# Calculated density and volume per atom of crystals with the fcc structure

For 6 crystals with the fcc structure, the density and volume per atom listed here come from calculations with BLYP, carried out in the unnamed code.

| crystal | density (g/cm³) | volume per atom (Å³) |
|---|---|---|
| Hf | 12.79 | 23.2 |
| Lu | 9.79 | 29.7 |
| Cr | 7.03 | 12.3 |
| Co | 9.06 | 10.8 |
| Be | 1.90 | 7.9 |
| Ca | 1.56 | 42.5 |

- In this set of crystals, the density does not appear to depend in any clear way on the volume per atom.
- A handy rule links these quantities: density equals mean atomic mass over volume per atom. Taking the mass in u and the volume in Å³, a factor of 1.6605 converts the result to g/cm³.
- The density spans a range from 1.56 g/cm³ for Ca up to 12.79 g/cm³ for Hf.